Crystals of two elements: density, density of states near the Fermi level and mean nearest-neighbour distance

The table lists the density, density of states near the Fermi level and mean nearest-neighbour distance of 10 crystals of two elements, calculated with TM in VASP 6.6.1. Mean atomic masses are taken from the formula and were not calculated.

| crystal | structure | density (g/cm³) | DOS within 0.2 eV of the Fermi level (states/eV per atom) | mean atomic mass (u) | mean nearest-neighbour distance (Å) |
|---|---|---|---|---|---|
| NbPd2 | I4/mmm | 10.8 | 0.716 | 101.92 | 2.740 |
| BP | NiAs type | 3.5 | 0.251 | 20.89 | 2.149 |
| VS | WC type | 5.3 | 0.740 | 41.50 | 2.369 |
| TiSn | NiAs type | 6.4 | 0.706 | 83.29 | 2.787 |
| Cr2Al | I4/mmm | 5.9 | 0.827 | 43.66 | 2.434 |
| W2Ge | P-31m | 13.3 | 0.515 | 146.77 | 2.477 |
| TeS3 | R-3c | 4.5 | 0.442 | 55.95 | 2.660 |
| AuSn4 | Ccce | 9.1 | 0.440 | 134.36 | 2.852 |
| TaPd2 | I4/mmm | 13.9 | 0.523 | 131.26 | 2.732 |
| TiCu | P4/nmm | 6.6 | 0.617 | 55.71 | 2.565 |

No clear trend links mean atomic mass and density of states near the Fermi level across these crystals. The density of states near the Fermi level ranges from 0.251 states/eV per atom for BP to 0.827 states/eV per atom for Cr2Al.